Summary of maximum shift of a host atom and outward shift of the neighbours in point defects in crystals that contain lithium

Below are maximum shift of a host atom and outward shift of the neighbours of 9 point defects in crystals that contain lithium, all computed with PET-OMAD-S using UPET 0.3.1.

| crystal | crystal structure | defect | max. shift of a host atom (Å) | mean outward shift of neighbours (Å) |
|---|---|---|---|---|
| LiRh2Si2 | P4/mbm | Si vacancy, cell of 29 atoms | 0.458 | -0.08 |
| LiCu2P2 | I4/mmm | Cu-on-Li antisite, cell of 25 atoms | 0.313 | 0.01 |
| LiInO | P4/mmm | In-on-Li antisite, cell of 24 atoms | 0.090 | 0.02 |
| Li2InIr | F-43m | In-on-Li antisite (next to 4 Ir and 4 Li), cell of 32 atoms | 0.061 | 0.02 |
| Li2Ag4GeSn | R-3m | Ag-on-Ge antisite, cell of 32 atoms | 0.084 | 0.06 |
| Li2GaRh | F-43m | Rh vacancy, cell of 31 atoms | 0.223 | -0.05 |
| LiMgPt4 | P-6 | Mg-on-Pt antisite (next to 2 Li, 2 Mg and 8 Pt), cell of 36 atoms | 0.090 | 0.02 |
| Li | bcc | Li vacancy, cell of 53 atoms | 0.225 | -0.23 |
| Li2In2Ag | R3m | Li-on-Ag antisite, cell of 35 atoms | 0.152 | 0.02 |

A larger outward shift of the neighbours mostly goes with a smaller maximum shift of a host atom. Compared with the Li vacancy in Li, the Si vacancy in LiRh2Si2 has a larger outward shift of the neighbours (-0.08 Å, -0.23 Å) and still a larger maximum shift of a host atom (0.458 Å, 0.225 Å). Values of maximum shift of a host atom run from 0.061 Å (the In-on-Li antisite in Li2InIr) up to 0.458 Å (the Si vacancy in LiRh2Si2).